### Listing of density, mean nearest-neighbour distance and formation energy for crystals that contain silicon

Runs with PET-OMAD-S in UPET give the density, mean nearest-neighbour distance and formation energy of 13 crystals that contain silicon shown below.

<table>
<tr><th>crystal</th><th>structure</th><th>density (g/cm³)</th><th>mean nearest-neighbour distance (Å)</th><th>formation energy (eV/atom)</th></tr>
<tr><td>Si3GeC4</td><td>Cm</td><td>4.0</td><td>1.766</td><td>0.5931</td></tr>
<tr><td>SiGeSn2</td><td>P2/c</td><td>5.1</td><td>2.559</td><td>0.1562</td></tr>
<tr><td>Si4GeSn3</td><td>Pm</td><td>4.4</td><td>2.453</td><td>0.1107</td></tr>
<tr><td>Si3As4</td><td>P-43m</td><td>4.3</td><td>2.398</td><td>-0.0170</td></tr>
<tr><td>MgSiGe</td><td>R3m</td><td>3.5</td><td>2.577</td><td>-0.0408</td></tr>
<tr><td>TiSi5C6</td><td>R3</td><td>3.3</td><td>1.896</td><td>-0.1779</td></tr>
<tr><td>SiGe5N8</td><td>I-4</td><td>5.4</td><td>1.807</td><td>-0.3193</td></tr>
<tr><td>Ti2WSi3Ge3</td><td>C2</td><td>7.5</td><td>2.575</td><td>-0.4535</td></tr>
<tr><td>TiMoSi4</td><td>C2/m</td><td>5.2</td><td>2.609</td><td>-0.5575</td></tr>
<tr><td>TiMoSi4</td><td>F222</td><td>5.3</td><td>2.504</td><td>-0.6148</td></tr>
<tr><td>Pt8Si3Ge</td><td>P4/mmm</td><td>15.3</td><td>2.466</td><td>-0.6551</td></tr>
<tr><td>PdPtSi</td><td>P-62m</td><td>12.9</td><td>2.436</td><td>-0.7724</td></tr>
<tr><td>Hf5Si3</td><td>P6_3/mcm</td><td>11.2</td><td>2.698</td><td>-0.8034</td></tr>
</table>

A higher density mostly comes with a lower formation energy. Exceptions exist, among them SiGeSn2 and TiSi5C6. The density of SiGeSn2 is higher (5.1 g/cm³ versus 3.3 g/cm³), while its formation energy is higher (0.1562 eV/atom versus -0.1779 eV/atom). The mean formation energy is -0.0870 eV/atom for the 7 crystals that contain germanium and -0.4905 eV/atom for all others.